**Entropy at 298 K, elastic constant C13, c-axis lattice thermal conductivity at 300 K and Grüneisen parameter for a set of crystals of space group P3m1 that contain selenium**

For 7 crystals of space group P3m1 that contain selenium, entropy at 298 K, elastic constant C13, c-axis lattice thermal conductivity at 300 K and Grüneisen parameter were computed at the PBEsol level using VASP 6.6.1 and are summarized in the table.

```
crystal,entropy at 298 K (J/(K·mol of atoms)),C13 (GPa),c-axis lattice thermal conductivity at 300 K (W/(m K)),Grüneisen parameter at 300 K
MgZn2TeSe2,37.2,33.1,5.5,0.67
MgBeSe2,28.4,36.2,12.2,0.72
MgCd2Se3,39.9,35.7,3.7,0.37
MgHgSe2,42.0,34.8,1.5,0.21
Cd2SeS,39.9,40.9,7.7,0.40
BeCdSeS,31.1,42.7,10.4,0.71
Zn2CdTeSe2,40.4,35.3,3.2,0.70
```

The entropy at 298 K of MgHgSe2, 42.0 J/(K·mol of atoms), is the maximum of the set. The minimum, 28.4 J/(K·mol of atoms), belongs to MgBeSe2. In most cases the c-axis lattice thermal conductivity at 300 K is lower where the entropy at 298 K is higher. For Cd2SeS and MgZn2TeSe2 the trend does not hold: Cd2SeS has the higher entropy at 298 K (39.9 J/(K·mol of atoms), 37.2 J/(K·mol of atoms) for MgZn2TeSe2), and its c-axis lattice thermal conductivity at 300 K of 7.7 W/(m K) is higher than the 5.5 W/(m K) of MgZn2TeSe2. For Cd2SeS and Zn2CdTeSe2, entropy at 298 K agrees closely (39.9 J/(K·mol of atoms) against 40.4 J/(K·mol of atoms)), but c-axis lattice thermal conductivity at 300 K does not (7.7 W/(m K) against 3.2 W/(m K)).